# On the minimum direct gap and ionisation energy of sheets that contain hafnium

For 7 sheets that contain hafnium I calculated the minimum direct gap and ionisation energy with r2SCAN, using VASP, and the following table sets out the results. The geometries used here come from an earlier relaxation with r2SCAN+D3(BJ), which is a different method.

```
crystal	form	minimum direct gap (eV)	ionisation energy (eV)
Hf2TeSeS2	single layer	0.32	5.2
Hf3SeS5	single layer	2.11	6.5
ZrHf2Se2S4	single layer	1.31	6.3
ZrHf4Se10	2 layers	1.29	5.9
HfTiSe2S2	single layer	0.24	5.8
HfSn2S6	single layer	1.90	7.0
HfS3	2 layers	1.48	6.2
```

If I compare two crystals from the table, the one with the larger minimum direct gap more often than not has the higher ionisation energy. Compare Hf2TeSeS2 and HfTiSe2S2. The minimum direct gap is 0.32 eV for Hf2TeSeS2 and 0.24 eV for HfTiSe2S2, the ionisation energy 5.2 eV and 5.8 eV. Here the crystal with the larger minimum direct gap has the lower ionisation energy, contrary to the trend. I find the largest minimum direct gap for Hf3SeS5, at 2.11 eV, and the smallest for HfTiSe2S2, at 0.24 eV.